The table below lists the maximum atomic spin moment and work function of 16 films that contain manganese, all calculated with PBEsol in GPAW 26.7.0.

| crystal | crystal structure | film | max. spin moment of an atom (μB) | work function (eV) |
|---|---|---|---|---|
| YMnSi(100) | P4/nmm | 3.9 Å | 1.986 | 3.315 |
| SrMn2P2(11-20) | P-3m1 | 3.8 Å | 2.809 | 3.388 |
| HfMnGe(10-10) | P-62m | 11.3 Å | 2.745 | 3.838 |
| MnS(001) | rock salt | 9.9 Å | 3.865 | 4.041 |
| Nb2MnCrP2(100) | Pmn2_1 | 5.3 Å | 2.611 | 4.335 |
| MnFe6(100) | C2/m | 4.4 Å | 2.622 | 4.350 |
| MnSi(001) | P2_13 | 8.9 Å | 2.635 | 4.353 |
| Mn2CoGe(110) | F-43m | 4.0 Å | 3.555 | 4.356 |
| MnFeGe4(100) | I422 | 5.8 Å | 2.056 | 4.386 |
| RbMnTe2(100) | I-4m2 | 4.3 Å | 3.667 | 4.471 |
| MnFeNi2(001) | – | 9 Å, Mn at the surface | 3.243 | 4.652 |
| MnAlGe(001) | P4/nmm | 17.5 Å | 1.992 | 4.653 |
| MnW(010) | Cmm2 | 4.2 Å | 2.280 | 4.834 |
| MnCo(001) | – | 8 Å, Mn at the surface | 2.273 | 4.899 |
| MnFe2Co3(010) | – | 12 Å, Mn at the surface | 3.073 | 4.933 |
| MnS2(001) | Fd-3m | 7.0 Å | 2.664 | 5.438 |

The work function and the maximum atomic spin moment show no clear relation to each other in this table. The work function is largest for MnS2(001), at 5.438 eV, and smallest for YMnSi(100), at 3.315 eV.